I ran r2SCAN calculations in the unnamed code for 10 crystals of space group Imma, and the table below gives the density and band gap that came out of them. The mean atomic mass is listed only for reference, since it follows from the formula rather than from the calculations.

```
crystal    mean atomic mass (u)  density (g/cm³)  band gap (eV)
Nb2ZnCdO7                    43              5.8            2.3
SrZrO3                       45              5.4            4.1
HfSnS4                       71              5.0            0.7
TiAlCu                       46              5.3            0.0
VIr2W                       155             17.9            0.0
LiWSbO6                      45              5.1            3.4
LiWAsO6                      40              5.1            2.9
TaCoCu                      101             13.1            0.0
LiWBiO6                      55              5.8            1.9
TiCoCu                       57              7.5            0.0
```

The series LiWAsO6 2.9 eV, LiWSbO6 3.4 eV, LiWBiO6 1.9 eV, in which a single element is replaced by the next one down its group, shows the band gap going up at some steps and down at others. The band gap and the mean atomic mass broadly run against each other here, so that a larger band gap usually comes with a lower mean atomic mass. HfSnS4 and TiAlCu go against the trend. With a band gap of 0.7 eV, HfSnS4 lies above TiAlCu at 0.0 eV, while its mean atomic mass is higher, at 71 u against 46 u. Averaged over the 5 crystals that contain oxygen, the band gap is 2.9 eV, compared with 0.1 eV for the rest.